**Calculated density, mean nearest-neighbour distance and formation energy of crystals of two elements**

Listed in the table are the density, mean nearest-neighbour distance and formation energy of 11 crystals of two elements, computed with PBE using the GPAW 26.7.0 code. Do not mistake the mean atomic mass for a computed property, because it comes straight from the formula of each crystal.

```
crystal   structure  density (g/cm³)  mean nearest-neighbour distance (Å)  formation energy (eV/atom)  mean atomic mass (u)
SiSn           P2/c             5.53                               2.6094                        0.29                    73
Al2Cd        I4/mmm             4.88                               2.8925                        0.11                    55
Ti3Nb        I4/mmm             5.61                               2.8150                        0.08                    59
Si3Ge          Cmcm             3.06                               2.3897                        0.02                    39
NbW3          Fm-3m            16.23                               2.7767                       −0.07                   161
NiSb2          Pnnm             7.78                               2.5530                       −0.20                   101
CoAs      NiAs type             8.03                               2.4122                       −0.25                    67
YTl3     Cu3Au type            10.78                               3.3685                       −0.26                   176
LiGe         I4_1/a             3.75                               2.6335                       −0.28                    40
CaGe2     CdI2 type             4.32                               2.7334                       −0.46                    62
ZrSi           Pnma             5.59                               2.6093                       −0.95                    60
```

Of all the crystals in the table, NbW3 has the highest density, at 16.23 g/cm³, and Si3Ge the lowest density, at 3.06 g/cm³. If you sort the table by density, you will find that a higher density generally means a higher mean atomic mass. One exception is worth pointing out: Ti3Nb has a higher density than SiSn (5.61 g/cm³ against 5.53 g/cm³), but its mean atomic mass is lower, 59 u compared with 73 u. It is useful to remember that density equals the mean atomic mass divided by the volume per atom. If the mass is given in u and the volume in Å³, the ratio times 1.6605 is the density in g/cm³. Averaged over the 3 crystals that contain germanium, the density is 3.71 g/cm³. For the remaining crystals the average is 8.05 g/cm³. With PBE, we expect volumes a little larger than measured and, for the same reason, densities a little too low.